# Calculated distance to the site's neighbours, maximum gap near the Fermi level and change in volume per atom for a set of point defects in crystals that contain zirconium

The table below lists the distance to the site's neighbours, maximum gap near the Fermi level and change in volume per atom of 7 point defects in crystals that contain zirconium, calculated with PBEsol in VASP 6.6.1.

| crystal | crystal structure | defect | mean distance to neighbours (Å) | max. gap near the Fermi level (eV) | change in volume (%) |
|---|---|---|---|---|---|
| Zr2TiPb3O9 | Pm | 11.1% P | 2.77 | 0.56 | 7.77 |
| Zr3Si3N8 | R3 | 12.5% S | 2.39 | 1.42 | 2.46 |
| ZrCdO3 | R3c | Nb-doped, cell of 30 atoms | 2.01 | 2.37 | -0.80 |
| Ba2ZrO4 | I4/mmm | Sb-doped, cell of 35 atoms | 2.14 | 2.53 | 0.59 |
| ZrO2 | Pca2_1 | 12.5% Nb | 2.11 | 3.15 | -0.93 |
| Li4ZrTiO6 | C2 | 25% Mg | 2.09 | 3.34 | 1.53 |
| Zr2HfTiO8 | I-4 | Ta-doped, cell of 48 atoms | 1.90 | 3.57 | 0.26 |

The largest maximum gap near the Fermi level in the table, 3.57 eV, is found for Ta-doped Zr2HfTiO8. At the other end, Zr2TiPb3O9 with 11.1% P has the smallest maximum gap near the Fermi level, 0.56 eV. There is a general trend for the distance to the site's neighbours to fall as the maximum gap near the Fermi level rises, although it does not hold for every crystal. Compare ZrO2 with 12.5% Nb and Nb-doped ZrCdO3. The maximum gap near the Fermi level of ZrO2 with 12.5% Nb (3.15 eV) is larger than that of Nb-doped ZrCdO3 (2.37 eV), but the distance to the site's neighbours of ZrO2 with 12.5% Nb (2.11 Å) is larger than that of Nb-doped ZrCdO3 (2.01 Å).